The table below collects the mean nearest-neighbour distance and bulk modulus for 10 crystals of three elements, computed with revPBE in the unnamed plane-wave code.

```
crystal,mean nearest-neighbour distance (Å),bulk modulus (GPa)
ScAlO3 (cubic perovskite),1.985,191.5
TaCrC2 (P4/mmm),2.176,262.5
CrMoC2 (P4/mmm),2.124,285.6
BaBe3O4 (P-62c),1.751,125.4
Al3As2P (Cmc2_1),2.430,69.4
AlSbO3 (cubic perovskite),2.047,179.3
AlRuO3 (cubic perovskite),2.021,170.2
NbCrC2 (P4/mmm),2.171,246.9
AlBiO3 (cubic perovskite),2.066,178.6
In2SbP (P-4m2),2.706,42.3
```

Nothing in the table has a mean nearest-neighbour distance above that of In2SbP, 2.706 Å, or below that of BaBe3O4, 1.751 Å. Sorting these crystals by bulk modulus tells us nothing clear about their mean nearest-neighbour distance.